## Computed band gap and mean nearest-neighbour distance of crystals that contain aluminium

Calculations with RPBE+D3 in VASP 6.6.1 gave the band gap and mean nearest-neighbour distance shown here. The table contains 17 crystals that contain aluminium.

| crystal | structure | band gap (eV) | mean nearest-neighbour distance (Å) |
|---|---|---|---|
| AlInSbP | R3m | 0.000 | 2.5727 |
| LiAlSi | P4/nmm | 0.000 | 2.5677 |
| InAlSb2 | P-4m2 | 0.466 | 2.7366 |
| AlInAs2 | Pmn2_1 | 0.609 | 2.5103 |
| Ga3AlAs4 | Amm2 | 0.662 | 2.4720 |
| AlInAs2 | P-4m2 | 0.688 | 2.5281 |
| Al2PCl | Pmn2_1 | 0.732 | 2.2620 |
| AlBP2 | P-4m2 | 0.749 | 2.1199 |
| AlB3As4 | P-43m | 0.879 | 2.1725 |
| GaAlAs2 | R3m | 0.881 | 2.4700 |
| Al4SeS3 | P-3m1 | 1.384 | 2.3598 |
| AlAs | zinc blende | 1.552 | 2.4686 |
| AlInP2 | Pmn2_1 | 1.554 | 2.4136 |
| GaAlP2 | R3m | 1.682 | 2.3709 |
| AlGaIn2O6 | P-6m2 | 1.689 | 1.9869 |
| AlP | wurtzite | 2.034 | 2.3709 |
| AlInO3 | R3 | 2.288 | 1.9706 |

The mean nearest-neighbour distance and the band gap tend to move in opposite directions. Where the mean nearest-neighbour distance is larger, the band gap is mostly smaller. AlAs and Al2PCl go against this tendency. AlAs has the larger mean nearest-neighbour distance of the two (2.4686 Å against 2.2620 Å). Yet its band gap is larger (1.552 eV against 0.732 eV). Measured band gaps are usually larger than those calculated with RPBE+D3.